The table lists the formation energy and volume per atom of 9 crystals that contain nitrogen, which I calculated with PET-OMat-S+D3(BJ) in UPET 0.3.1.

```
crystal     structure  formation energy (eV/atom)  volume per atom (Å³)
In2AsN         Pmn2_1                        0.04                  21.1
Ga3InN4          Cmmm                       −0.06                  10.4
Si3GeSn2N8         Pm                       −0.53                  12.5
AlB3N4          P-6m2                       −0.64                  11.2
TiSiGeN4           Cm                       −0.83                   9.8
HfSi4GeN8          Pm                       −1.04                  11.8
HfSi5N8           I-4                       −1.17                  10.5
Sc4GaInN6        C2/m                       −1.40                  11.2
YSc5GaN7           Cm                       −1.78                  11.5
```

The largest volume per atom I found is that of In2AsN (21.1 Å³). The smallest volume per atom is that of TiSiGeN4 (9.8 Å³). There is no clear pattern connecting the formation energy with the volume per atom in these data. For Ga3InN4 the volume per atom is 10.4 Å³ and the formation energy −0.06 eV/atom. For HfSi5N8 the volume per atom is similar at 10.5 Å³, but the formation energy is clearly different at −1.17 eV/atom.

These calculations do not show whether all of these crystals can be made, and some of them exist only on paper.